Calculated Debye temperature, bulk modulus and Poisson's ratio for crystals that contain hafnium

Here we report the Debye temperature, bulk modulus and Poisson's ratio for 9 crystals that contain hafnium, all calculated with r2SCAN using GPAW.

```
crystal                elastic Debye temperature (K)  bulk modulus (GPa)  Poisson's ratio
HfTaB2 (P4/mmm)                               468.52              217.00           0.2414
HfTaIr6 (Fm-3m)                               411.28              318.65           0.2436
HfB (rock salt)                               396.96              177.86           0.2771
HfSe2 (Pca2_1)                                263.08               87.24           0.2962
HfCd2 (cubic Laves)                           264.51              102.97           0.2849
HfNiGe (half-Heusler)                         388.81              159.15           0.2550
Hf2CoPd (Heusler)                             259.20              155.83           0.3542
HfRu (CsCl type)                              362.03              209.09           0.2802
ZrHf (R-3m)                                   236.52               97.16           0.3202
```

The Debye temperature ranges from 236.52 K for ZrHf to 468.52 K for HfTaB2. Crystals with a higher Poisson's ratio mostly have a lower Debye temperature. HfB breaks the pattern relative to HfNiGe. Its Poisson's ratio is higher (0.2771 against 0.2550), while its Debye temperature is higher (396.96 K against 388.81 K).